Calculated band gap, density and effective electron mass of crystals of space group C2/c

We calculated the band gap, density and effective electron mass of 7 crystals of space group C2/c with PBEsol in VASP, and the table summarizes the results.

| crystal | band gap (eV) | density (g/cm³) | electron mass (mₑ) |
|---|---|---|---|
| GaAuO3 | 1.254 | 8.74 | 0.90 |
| RbLiF2 | 6.381 | 3.49 | 0.54 |
| SiGeO4 | 4.115 | 3.00 | 0.51 |
| Pb2TeO5 | 2.045 | 8.78 | 0.48 |
| Cd2As3I | 0.756 | 6.07 | 0.24 |
| Ca2In2O5 | 1.035 | 5.28 | 0.21 |
| YIn2N3 | 0.958 | 7.58 | 0.14 |

Looking at the band gap column, the largest value is 6.381 eV for RbLiF2 and the smallest is 0.756 eV for Cd2As3I. The band gap and the effective electron mass tend to go together in this table: a larger band gap usually comes with a larger effective electron mass. The trend does not hold for SiGeO4 and GaAuO3. The band gap is 4.115 eV for SiGeO4 and 1.254 eV for GaAuO3, while the effective electron mass is 0.51 mₑ and 0.90 mₑ respectively, so the effective electron mass of SiGeO4 is smaller.

The band gaps here come from PBEsol, which usually gives smaller values than measurement.